**Results for crystals that contain copper: minimum optical phonon frequency, effective electron mass, mean nearest-neighbour distance and longitudinal speed of sound**

Using GPAW with PBE, we obtained the minimum optical phonon frequency, effective electron mass, mean nearest-neighbour distance and longitudinal speed of sound of 6 crystals that contain copper, listed in the table below.

| crystal | structure | min. optical phonon at Γ (cm⁻¹) | electron mass (mₑ) | mean nearest-neighbour distance (Å) | longitudinal speed of sound (km/s) |
|---|---|---|---|---|---|
| AlInCu2O4 | C2/m | 99.54 | 0.50 | 1.9195 | 6.1 |
| GaCd2CuS4 | I-42m | 62.82 | 0.10 | 2.3975 | 4.6 |
| YCuS2 | I-42d | 50.01 | 0.88 | 2.4306 | 4.3 |
| Cu2GeO2 | C2/c | 33.83 | 0.53 | 1.9130 | 4.0 |
| Cu3AgSO | R3m | 56.99 | 0.70 | 1.9810 | 3.4 |
| CuAgBr2 | R3m | 24.09 | 0.14 | 2.5404 | 2.9 |

At the top of the longitudinal speed of sound range stands AlInCu2O4 with 6.1 km/s. At the bottom stands CuAgBr2 with 2.9 km/s. The minimum optical phonon frequency and the longitudinal speed of sound tend to move together. Where the minimum optical phonon frequency is higher, the longitudinal speed of sound is mostly higher too. Cu3AgSO and YCuS2 go against this tendency. Cu3AgSO has the higher minimum optical phonon frequency (56.99 cm⁻¹ against 50.01 cm⁻¹), yet its longitudinal speed of sound, 3.4 km/s, is lower than that of YCuS2, 4.3 km/s.